This section turns to 6 crystals of space group Pa-3, whose formation energy, band gap, density and lattice parameter a were computed with rSCAN as implemented in VASP and are listed in the table that follows.

```
crystal,formation energy (eV/atom),band gap (eV),density (g/cm³),a (Å)
SiSb2,0.281,0.0,6.00,6.700
CdTe2,-0.299,0.7,6.45,7.233
CdO2,-0.701,1.9,6.37,5.321
CdSe2,-0.450,1.0,6.01,6.685
CdS2,-0.488,1.6,4.59,6.345
SiP2,-0.140,0.0,3.20,5.715
```

The formation energy and the band gap tend to run in opposite directions here: a higher formation energy usually goes together with a smaller band gap.